For 8 crystals of four elements we calculated effective electron mass, minimum direct gap and mean nearest-neighbour distance with r2SCAN+D3(BJ)-ATM+SOC, using the unnamed plane-wave code, and collected the results in the table.

\begin{tabular}{lrrrr}
\hline
crystal & structure & electron mass (mₑ) & minimum direct gap (eV) & mean nearest-neighbour distance (Å) \\
\hline
H4SeCN2 & Pmc2\_1 & 2.07 & 3.22 & 1.16 \\
TeH4CN2 & Pnma & 1.13 & 2.89 & 1.19 \\
H4CSN2 & Pmc2\_1 & 2.14 & 3.72 & 1.14 \\
In4Te2SeS & P3m1 & 0.09 & 0.31 & 2.71 \\
H4CN2O & Pnma & 0.91 & 5.79 & 1.07 \\
Al2GaInN4 & P-6m2 & 0.19 & 2.19 & 1.99 \\
Al4Te2SeS & P3m1 & 0.64 & 1.54 & 2.52 \\
Li2ZrTeO6 & R3 & 0.77 & 4.14 & 1.94 \\
\hline
\end{tabular}

In4Te2SeS tops the table in mean nearest-neighbour distance with 2.71 Å, while H4CN2O comes last with 1.07 Å. In most pairs, the crystal with the larger minimum direct gap has the smaller mean nearest-neighbour distance. The tendency does not hold for Li2ZrTeO6 and H4SeCN2. The minimum direct gap of Li2ZrTeO6 is larger, at 4.14 eV against 3.22 eV, but its mean nearest-neighbour distance is larger: 1.94 Å against 1.16 Å.

Keep in mind that these calculations say nothing about whether every crystal here can actually be made. Some exist only on paper.